The table below gives the work function and mean nearest-neighbour distance of 12 films that contain fluorine. All values come from PBEsol calculations carried out in VASP.

| crystal | crystal structure | film | work function (eV) | mean nearest-neighbour distance (Å) |
|---|---|---|---|---|
| K2PdF4(001) | I4/mmm | 19.2 Å | 3.01 | 2.249 |
| NbSbF(11-20) | R3m | 4.6 Å | 3.79 | 2.342 |
| TiOF(0001) | R-3m | 17.3 Å | 4.03 | 2.087 |
| Ag2F(11-20) | CdI2 type | 7.4 Å | 4.43 | 2.412 |
| Cd2NF(11-20) | R-3m | 6.9 Å | 4.54 | 2.257 |
| ZnCdNF(11-20) | P3m1 | 8.5 Å | 4.67 | 2.039 |
| LiAgF2(10-10) | R-3m | 3.4 Å | 4.91 | 1.909 |
| CdCoF4(010) | Cmmm | 3.5 Å | 5.13 | 2.069 |
| MgFeF4(100) | Cmmm | 13.4 Å | 5.52 | 1.979 |
| CuF2(010) | P2_1/c | 9.3 Å | 7.26 | 1.913 |
| BaAgF6(11-20) | R-3m | 7.5 Å | 7.64 | 2.076 |
| Li2AgF6(100) | P4_2/mnm | 4.7 Å | 8.49 | 1.893 |

Crystals with a larger work function mostly have a smaller mean nearest-neighbour distance. BaAgF6(11-20) and LiAgF2(10-10) depart from the trend. With a work function of 7.64 eV, BaAgF6(11-20) exceeds LiAgF2(10-10) (4.91 eV), yet the mean nearest-neighbour distance of BaAgF6(11-20), 2.076 Å, is larger than that of LiAgF2(10-10), 1.909 Å.

Ag2F(11-20) and K2PdF4(001) form a further exception. Ag2F(11-20) has the larger work function (4.43 eV against 3.01 eV), but its mean nearest-neighbour distance of 2.412 Å is larger than the 2.249 Å of K2PdF4(001). Li2AgF6(100) shows the largest work function in the table (8.49 eV), while K2PdF4(001) shows the smallest (3.01 eV).